Values of mean nearest-neighbour distance, density and formation energy in crystals of space group Pmc2_1

The mean nearest-neighbour distance, density and formation energy in this table rest on calculations with PET-OMat-S in UPET 0.3.1 and cover 9 crystals of space group Pmc2_1.

```
crystal	mean nearest-neighbour distance (Å)	density (g/cm³)	formation energy (eV/atom)
NbPt2Si3	2.4733	10.07	-0.6308
GaInAs2	2.5394	5.21	-0.2679
CoNi3Si4	2.2805	6.00	-0.4998
FeNiB2	1.9626	7.14	-0.2993
Pt2MoSi3	2.4465	10.53	-0.5964
VPt2Si3	2.4477	10.00	-0.5864
VCo4Si	2.3571	7.99	-0.3060
TaPt2Si3	2.4767	11.66	-0.5858
Zr2SiC	2.3667	6.25	-0.4627
```

The formation energy and the density mostly run in opposite directions: a higher formation energy usually comes with a lower density. Against the trend, the density of FeNiB2 is higher than that of CoNi3Si4, 7.14 g/cm³ against 6.00 g/cm³, although its formation energy is higher, -0.2993 eV/atom against -0.4998 eV/atom. The tendency fails for TaPt2Si3 and NbPt2Si3 too. Here TaPt2Si3 has the higher formation energy, -0.5858 eV/atom against -0.6308 eV/atom, but its density (11.66 g/cm³) is higher than that of NbPt2Si3 (10.07 g/cm³).